Values of defect formation energy and gap between filled and empty levels for point defects in crystals that contain selenium

This table lists the defect formation energy and gap between filled and empty levels of 15 point defects in crystals that contain selenium, calculated with PBE+D3(BJ) in VASP.

```
crystal,crystal structure,defect,defect formation energy (eV),gap between filled and empty levels (eV)
AlPSe2S2,P-4,"P interstitial, cell of 25 atoms",1.2,0.0
Hf2Sn2Se5S3,Pm,"Se vacancy (site 4 of 5), cell of 23 atoms",1.9,0.0
GaInSe2,R3m,"In interstitial, −1.6% biaxial strain in the (0001) plane, cell of 29 atoms",2.1,0.0
Mo2SeS3,P-3m1,"Mo vacancy (next to 3 S and 3 Se), cell of 35 atoms",5.7,0.0
Bi2Sb2Te3Se3,R3m,"Te interstitial, cell of 31 atoms",2.2,0.0
WSe2,P6_3/mmc,"Li interstitial, +1% biaxial strain in the (0001) plane, cell of 25 atoms",-0.1,0.0
Ga2In2TeSeS2,P31m,"S-on-In antisite (next to 1 In, 1 Se and 2 Te), cell of 24 atoms",1.1,0.0
WMoSe2S2,P3m1,"S vacancy (site 4 of 4), cell of 35 atoms",3.6,0.2
Ga2TeSe,P3m1,"Se vacancy (site 3 of 4), cell of 47 atoms",3.1,0.2
HfSeS,P2/m,"Se-on-Hf antisite (next to 4 S and 2 Se), −3% biaxial strain in the (100) plane, cell of 24 atoms",5.5,0.2
Ga8Se7S,P3m1,"Se vacancy (site 7 of 7), cell of 47 atoms",2.8,0.4
W4TeSe7,P3m1,"Se interstitial, cell of 37 atoms",2.2,0.6
Sn3SeS5,P3m1,"Se-on-Sn antisite (site 2 of 3), cell of 36 atoms",2.2,0.8
W4SeS7,Pm,"Se-on-S antisite (site 5 of 7), cell of 24 atoms",0.6,0.8
WSeS,R3m,"S-on-Se antisite, cell of 36 atoms",-0.6,0.9
```

The Mo vacancy in Mo2SeS3 comes out on top for defect formation energy with 5.7 eV, while the S-on-Se antisite in WSeS sits at the bottom with −0.6 eV. For this set, the gap between filled and empty levels and the defect formation energy look largely unrelated. The 5 crystals that contain tungsten have a mean defect formation energy of 1.1 eV, the others one of 2.8 eV. These are neutral defects, with energies given for exchange of atoms with the pure elements.